A table of ionisation energy, mean nearest-neighbour distance, surface energy and minimum direct gap for films that contain selenium

The table we put together listed the ionisation energy, mean nearest-neighbour distance, surface energy and minimum direct gap of 7 films that contain selenium, all calculated with PBEsol in the unnamed code.

```
crystal             crystal structure    film  ionisation energy (eV)  mean nearest-neighbour distance (Å)  surface energy (J/m²)  minimum direct gap (eV)
Zn2SeS(010)                        Cm   9.7 Å                     5.8                               2.3129                  0.459                    2.074
SrAlGaSe4(101)                 P4/nbm   4.8 Å                     5.6                               2.4834                  0.317                    2.494
Zn2CdSe3(10-10)                P6_3mc  10.6 Å                     5.6                               2.4430                  0.303                    1.317
Cd5Te3Se2(100)                  I-4m2   9.0 Å                     5.4                               2.6692                  0.279                    1.250
Zn2Hg3Te4Se(11-20)                R3m   6.6 Å                     5.1                               2.6202                  0.191                    1.099
Sn2Pb3Te4Se(100)                 I4mm   8.9 Å                     4.5                               2.9639                  0.305                    0.476
Pb2TeSe(001)                     C2/m   7.3 Å                     4.2                               2.9378                  0.437                    0.325
```

Of all the crystals, SrAlGaSe4(101) had the largest minimum direct gap, 2.494 eV, and Pb2TeSe(001) had the smallest minimum direct gap, 0.325 eV. We saw minimum direct gap follow ionisation energy in the main, so that a higher ionisation energy usually went with a larger minimum direct gap. One exception was Zn2SeS(010) against SrAlGaSe4(101). Zn2SeS(010) had the higher ionisation energy (5.8 eV against 5.6 eV), yet its minimum direct gap was smaller, 2.074 eV against 2.494 eV. Averaged over the 4 crystals that contain tellurium, the minimum direct gap came to 0.787 eV, and over the rest to 1.962 eV.